**Crystals that contain copper: band gaps**

Calculations with G0W0@PBE in VASP give the band gaps of the 18 crystals that contain copper listed in the table below. The structures used here are not relaxed with the present method but had been relaxed earlier with r2SCAN. The mean atomic mass needs no calculation of this kind, since the formula determines it.

| crystal | mean atomic mass (u) | band gap (eV) |
|---|---|---|
| CuRhO2 (R-3m) | 49.61 | 1.467 |
| CuI (zinc blende) | 95.22 | 2.029 |
| CuBr (zinc blende) | 71.72 | 1.294 |
| SrCu2S2 (I4/mmm) | 55.77 | 1.602 |
| Cu2S (P4_32_12) | 53.05 | 1.045 |
| Cu2O (Pn-3m) | 47.70 | 1.325 |
| Cu2Se (Pn-3m) | 68.69 | 2.263 |
| AlGaCu2O4 (P-3m1) | 35.97 | 2.542 |
| TaCu3Se4 (P-43m) | 85.93 | 0.786 |
| KNa2CuO2 (I4mm) | 30.10 | 3.404 |
| Ti2AlCuO6 (R3) | 28.23 | 1.888 |
| GaCuSeS (Pmm2) | 61.08 | 0.672 |
| LaCuSeO (P4/nmm) | 74.36 | 2.276 |
| Cu2S (Pn-3m) | 53.05 | 1.795 |
| Li2CuSb (F-43m) | 49.80 | 0.773 |
| NbCu3Se2S2 (Cmm2) | 63.20 | 2.350 |
| BaCu2S2 (I4/mmm) | 65.71 | 0.909 |
| GaInCu2O4 (P-3m1) | 46.95 | 1.629 |

Of all the crystals in the table, KNa2CuO2 has the largest band gap, 3.404 eV, and GaCuSeS the smallest, 0.672 eV. For the crystals at hand, the band gap does not follow the mean atomic mass in any recognisable way. Along the series Cu2O 1.325 eV, Cu2S (Pn-3m) 1.795 eV, Cu2Se 2.263 eV, in which a single element moves down its group, the band gap goes up with every step.